Here we list band gaps for 8 crystals of space group R3m. The calculations used MS2 and were run in VASP. The crystal structures were relaxed with PBE before these calculations. The column for mean atomic mass is taken from the formula. No calculation was needed for it.

| crystal | mean atomic mass (u) | band gap (eV) |
|---|---|---|
| TaAlSiC | 62 | 0.0 |
| AlB4Sb5 | 68 | 0.0 |
| AlBP2 | 25 | 1.0 |
| YSc2Al2N5 | 30 | 0.6 |
| AlInP2 | 51 | 1.7 |
| Ga7AsP6 | 53 | 1.6 |
| Al3InSb3N | 72 | 0.0 |
| SrZrNi2Sb2 | 90 | 0.0 |

3 crystals in the table contain phosphorus. Their mean band gap is 1.4 eV, against 0.1 eV for the rest. The table shows a trend. Where the mean atomic mass is higher, the band gap is mostly smaller. Compare AlInP2 and AlBP2. AlInP2 has the higher mean atomic mass, 51 u against 25 u. But its band gap is larger, 1.7 eV against 1.0 eV. Ga7AsP6 and YSc2Al2N5 also break the trend. Mean atomic mass: 53 u for Ga7AsP6, 30 u for YSc2Al2N5. Band gap: 1.6 eV for Ga7AsP6, 0.6 eV for YSc2Al2N5. So Ga7AsP6 has the higher mean atomic mass but the larger band gap.